Calculated elastic constant C11, bulk modulus, Young's modulus and elastic constant C44 of crystals of space group P-3m1 that contain nitrogen

The table below gives calculated values of the elastic constant C11, bulk modulus, Young's modulus and elastic constant C44 for 18 crystals of space group P-3m1 that contain nitrogen. All calculations used PBEsol as implemented in VASP 6.6.1.

| crystal | C11 (GPa) | bulk modulus (GPa) | Young's modulus (GPa) | C44 (GPa) |
|---|---|---|---|---|
| ScInN2 | 381.17 | 196.0 | 307.5 | 108.86 |
| LaSc2N3 | 291.82 | 170.7 | 271.0 | 116.27 |
| Hf2SeN2 | 295.02 | 171.6 | 225.6 | 101.05 |
| TaMoN2 | 578.75 | 364.4 | 567.0 | 286.90 |
| Hf2SN2 | 311.28 | 181.3 | 228.1 | 103.41 |
| HfTi2N3 | 516.79 | 285.6 | 456.5 | 213.54 |
| Ti3C2N | 549.74 | 277.0 | 500.8 | 217.25 |
| Hf2TeN2 | 266.38 | 153.4 | 198.3 | 86.13 |
| ZrNb2MoN4 | 497.65 | 314.6 | 481.8 | 235.51 |
| LuY2N3 | 358.81 | 178.4 | 327.1 | 139.65 |
| GdY2N3 | 330.11 | 167.6 | 295.6 | 123.75 |
| Li6I3N | 53.13 | 29.5 | 44.5 | 20.25 |
| Ti2CN4 | 218.68 | 184.3 | 78.8 | 12.39 |
| ZrSi2N3 | 519.09 | 249.0 | 407.2 | 173.83 |
| WMoN2 | 650.03 | 396.7 | 621.8 | 301.86 |
| HfMoN2 | 505.41 | 314.7 | 508.0 | 247.36 |
| NbMoN2 | 560.02 | 355.5 | 555.4 | 284.35 |
| CrMoN2 | 635.43 | 379.2 | 617.2 | 288.60 |

Among the crystals listed, the highest elastic constant C44 is found for WMoN2, at 301.86 GPa, while Ti2CN4 has the lowest, at 12.39 GPa. There is a clear tendency for the elastic constant C44 to be higher in crystals whose Young's modulus is higher.

For ScInN2 and LaSc2N3, the trend does not hold: the Young's modulus is 307.5 GPa for ScInN2 and 271.0 GPa for LaSc2N3, whereas the elastic constant C44 is 108.86 GPa and 116.27 GPa, respectively, so the elastic constant C44 of ScInN2 is lower. Moving down the group in the series Hf2SN2 103.41 GPa, Hf2SeN2 101.05 GPa, Hf2TeN2 86.13 GPa, the elastic constant C44 falls at every step.